The table lists the degree of spin polarisation near the Fermi level and density of states near the Fermi level of 10 crystals of space group P4/mmm that contain oxygen. All values were calculated with PBEsol in SIESTA. The crystal structures were relaxed beforehand with PBE.

```
crystal    degree of spin polarisation (%)  DOS within 0.2 eV of the Fermi level (states/eV per atom)
Ca2TiCrO6                             97.5                                                      0.302
La2TiFeO6                             41.6                                                      0.302
La2MnFeO6                             40.9                                                      0.311
TiCrPb2O6                            100.0                                                      0.312
BaCaV2O6                               9.1                                                      0.324
ZrRuPb2O6                             26.1                                                      0.346
La2TiVO6                              24.3                                                      0.461
La2ScTiO6                             12.8                                                      0.477
ZrTi2PbO6                             10.1                                                      0.706
NaLaRu2O6                             13.4                                                      0.726
```

In most cases, a higher degree of spin polarisation near the Fermi level goes with a lower density of states near the Fermi level. One exception concerns NaLaRu2O6 and BaCaV2O6. Of the two, NaLaRu2O6 has the higher degree of spin polarisation near the Fermi level, at 13.4 % compared with 9.1 %. Its density of states near the Fermi level of 0.726 states/eV per atom is nevertheless higher than the 0.324 states/eV per atom found for BaCaV2O6. The comparison of TiCrPb2O6 with La2TiFeO6 gives a further counterexample. Although TiCrPb2O6 has a higher degree of spin polarisation near the Fermi level than La2TiFeO6 (100.0 % against 41.6 %), its density of states near the Fermi level is higher (0.312 states/eV per atom against 0.302 states/eV per atom).